We calculated the band gaps of 8 crystals of space group P4/mmm that contain oxygen with WC. The runs were done in FLEUR. The table shows the results. Before these calculations, the structures were relaxed with PBEsol. Mean atomic mass is fixed by the formula. It is not an output of the calculations.

| crystal | mean atomic mass (u) | band gap (eV) |
|---|---|---|
| BaHf2SnO6 | 70.90 | 3.138 |
| SrHf2SnO6 | 65.93 | 2.946 |
| CaHf2SnO6 | 61.18 | 2.796 |
| HfSnO4 | 60.20 | 0.780 |
| RbLaSn2O6 | 55.78 | 1.314 |
| NaInO | 51.27 | 0.000 |
| La3Al2FeO9 | 44.70 | 0.000 |
| Li4SO | 12.64 | 2.606 |

Consider CaHf2SnO6 2.796 eV, SrHf2SnO6 2.946 eV, BaHf2SnO6 3.138 eV. One element goes down a group from each crystal to the next. The band gap rises every time. Crystals with a higher mean atomic mass mostly have a larger band gap. The tendency does not hold for HfSnO4 and Li4SO. The mean atomic mass of HfSnO4 is higher (60.20 u, against 12.64 u for Li4SO). Its band gap is smaller (0.780 eV, against 2.606 eV).